Crystals of three elements: calculated minimum direct gap and volume per atom

We calculated the minimum direct gap and volume per atom of 16 crystals of three elements with B1WC in VASP 6.6.1, and the table collects the results. The mean atomic mass needs no calculation beyond the formula itself.

```
crystal                    minimum direct gap (eV)  mean atomic mass (u)  volume per atom (Å³)
MgHgTe2 (P3m1)                                 1.1                   120                 33.58
HgZnTe2 (P3m1)                                 0.9                   130                 30.85
InCuSe2 (I-42d)                                0.7                    84                 23.98
AlAgSe2 (I-42d)                                2.2                    73                 23.92
ScCuSe2 (I-42d)                                2.4                    67                 23.64
AlCuS2 (Pmn2_1)                                1.4                    39                 18.17
BaTiO3 (R-3)                                   5.2                    47                 13.92
BaSnO3 (cubic perovskite)                      3.0                    61                 13.79
ZrZnN2 (P3m1)                                  3.9                    46                 12.04
HfZnN2 (P3m1)                                  3.9                    68                 11.77
MgZrN2 (R-3m)                                  3.3                    36                 11.23
MgHfN2 (R-3m)                                  3.5                    58                 10.95
AlAgO2 (R-3m)                                  4.2                    42                 10.80
TiZnN2 (P3m1)                                  2.5                    35                 10.36
MgTiO3 (R-3)                                   5.2                    24                 10.04
MgTiN2 (R-3m)                                  2.6                    25                  9.56
```

MgHgTe2 has the largest volume per atom in the table, 33.58 Å³, and MgTiN2 the smallest, 9.56 Å³. The mean atomic mass and the volume per atom tend to rise together: a higher mean atomic mass usually means a larger volume per atom. The tendency does not hold for HfZnN2 and AlCuS2. Although HfZnN2 has the higher mean atomic mass, 68 u compared with 39 u, its volume per atom of 11.77 Å³ is smaller than the 18.17 Å³ of AlCuS2. MgHfN2 and ZrZnN2 form a further exception: MgHfN2 has the higher mean atomic mass (58 u against 46 u), yet its volume per atom of 10.95 Å³ is smaller than the 12.04 Å³ of ZrZnN2. The mean atomic mass is 67 u for ScCuSe2 and 68 u for HfZnN2, nearly the same. The volume per atom, however, is 23.64 Å³ for ScCuSe2 and 11.77 Å³ for HfZnN2.